Each row of the table is one of 11 films with (010) faces that contain tellurium. The columns give the minimum direct gap, ionisation energy and electron affinity from PBEsol calculations. VASP 6.6.1 was used for all of them. Before these calculations, all structures had been relaxed with PBE.

| crystal | crystal structure | film | minimum direct gap (eV) | ionisation energy (eV) | electron affinity (eV) |
|---|---|---|---|---|---|
| TeO2(010) | P2_12_12_1 | 5.1 Å | 3.1 | 5.939 | 2.91 |
| Na2Au2TeSe(010) | Amm2 | 9.3 Å | 2.1 | 5.197 | 3.24 |
| TlAgTe(010) | Pnma | 9.9 Å | 1.2 | 4.781 | 3.59 |
| ZnCdHgTe3(010) | Cm | 4.6 Å | 1.7 | 5.342 | 3.63 |
| ZnBe3TeSe2S(010) | Cm | 3.8 Å | 2.0 | 5.566 | 3.83 |
| GeSnTeS(010) | Cm | 8.4 Å | 1.0 | 4.781 | 3.97 |
| Ge2BiSbTe5(010) | Cm | 12.3 Å | 0.7 | 4.751 | 4.08 |
| BiSbTe2S(010) | C2/m | 8.4 Å | 1.0 | 5.013 | 4.10 |
| Ga4TeSe5(010) | – | 12 Å, Te at the surface | 1.2 | 5.250 | 4.14 |
| Sn3Te2(010) | P2_1/m | 6.0 Å | 0.3 | 4.336 | 4.16 |
| Ge3TeSeS(010) | Cm | 6.0 Å | 0.8 | 5.074 | 4.42 |

Of all crystals in the table, TeO2(010) has the highest ionisation energy, at 5.939 eV. The lowest ionisation energy belongs to Sn3Te2(010), at 4.336 eV. The minimum direct gap and the ionisation energy tend to go together. A larger minimum direct gap mostly comes with a higher ionisation energy. An exception appears with TlAgTe(010) and Ge3TeSeS(010). Of the two, TlAgTe(010) has the larger minimum direct gap: 1.2 eV versus 0.8 eV. Its ionisation energy, however, is lower: 4.781 eV versus 5.074 eV. Na2Au2TeSe(010) and ZnCdHgTe3(010) give another counterexample. Here Na2Au2TeSe(010) has a larger minimum direct gap than ZnCdHgTe3(010), at 2.1 eV versus 1.7 eV. But the ionisation energy of Na2Au2TeSe(010) is lower, at 5.197 eV versus 5.342 eV.